The values of maximum atomic spin moment and volume per atom in this table are calculated, not measured. They come from PBE+U runs in VASP 6.6.1 for 13 crystals that contain titanium. The mean atomic mass is not a calculated result. It follows from the formula.

| crystal | structure | max. spin moment of an atom (μB) | mean atomic mass (u) | volume per atom (Å³) |
|---|---|---|---|---|
| K6TiCr2F18 | P321 | 2.00 | 27 | 19.3 |
| Ti2Mn2O7 | C2/m | 3.85 | 29 | 12.9 |
| KTiNiO4 | Pnma | 1.27 | 30 | 12.7 |
| Rb6TiVO7 | Pc | 0.95 | 48 | 22.0 |
| Ca3TiFe2O8 | P2_1 | 4.27 | 29 | 12.3 |
| MgTiCrO5 | P-1 | 2.06 | 26 | 12.8 |
| Li4Ti3Cr2O12 | P-1 | 2.17 | 22 | 10.1 |
| NaTiV2F11 | C2/m | 1.88 | 25 | 13.4 |
| Rb2TiNi3F12 | R-3m | 1.84 | 35 | 15.9 |
| GdTiSb3 | Pbcm | 6.92 | 114 | 25.4 |
| Li2Ti2VO7 | P2_1/m | 1.03 | 23 | 11.1 |
| Li4Ti3Cr5O16 | Cm | 2.97 | 25 | 10.3 |
| La3TiMn5O14 | P321 | 4.26 | 42 | 13.8 |

The maximum atomic spin moment is largest for GdTiSb3, with 6.92 μB. It is smallest for Rb6TiVO7, with 0.95 μB. Knowing the mean atomic mass of a crystal in this table says little about its maximum atomic spin moment. Averaged over the 3 crystals that contain vanadium, the maximum atomic spin moment is 1.29 μB. Averaged over all others, it is 3.16 μB.